Crystals of space group I4/mmm and their Fermi velocity, density, minimum optical phonon frequency and maximum zone-centre phonon frequency without LO shift

The Fermi velocity, density, minimum optical phonon frequency and maximum zone-centre phonon frequency without LO shift of 6 crystals of space group I4/mmm are given below. Each value is a calculated result. The calculations used PBE in the unnamed plane-wave code.

```
crystal  mean Fermi velocity (×10⁵ m/s)  density (g/cm³)  min. optical phonon at Γ (cm⁻¹)  max. phonon at Γ, no LO shift (cm⁻¹)
NbSi2                               6.7             5.56                              254                                 325.9
MnSi2                               4.2             5.20                              268                                 484.6
HfSi2                               5.3             8.03                              163                                 275.2
TaAl2Ni                             3.2             8.24                              107                                 308.5
NiCu2                               4.4             8.92                              154                                 242.9
PtRu2                               5.3            15.27                              113                                 257.5
```

Of all crystals here, PtRu2 has the highest density. Its value is 15.27 g/cm³. The lowest density is that of MnSi2, at 5.20 g/cm³. The density mostly falls as the maximum zone-centre phonon frequency without LO shift grows. A few crystals may break this pattern. TaAl2Ni and HfSi2 go against this tendency. TaAl2Ni has the higher maximum zone-centre phonon frequency without LO shift, 308.5 cm⁻¹ against 275.2 cm⁻¹. Yet its density is higher, 8.24 g/cm³ against 8.03 g/cm³. The 3 crystals that contain silicon have a mean density of 6.26 g/cm³. The remaining crystals average 10.81 g/cm³.